## Crystals that contain selenium: band gaps

Listed here are 7 crystals that contain selenium with their band gaps, as calculated with revPBE+D3(BJ) in Quantum ESPRESSO 7.5. The structures used here had been relaxed beforehand with PBE+D3(BJ), not with the method of the calculations themselves. Of the quantities listed, only the mean atomic mass is not a calculated value, because it is given by the formula.

```
crystal,structure,mean atomic mass (u),band gap (eV)
As8Se9,R-3m,77.07,0.0
Ge4TeSe3S4,P3m1,65.27,0.0
Sb2Se3,Pnnm,96.09,0.3
Sn3Se5S,R3,87.01,0.5
Bi2Se3,C2/c,130.97,0.6
As2Se3,P2_1/c,77.35,1.0
P2Se3,P2_1/c,59.77,1.4
```

Sorting the crystals by band gap brings no clear order into their mean atomic mass.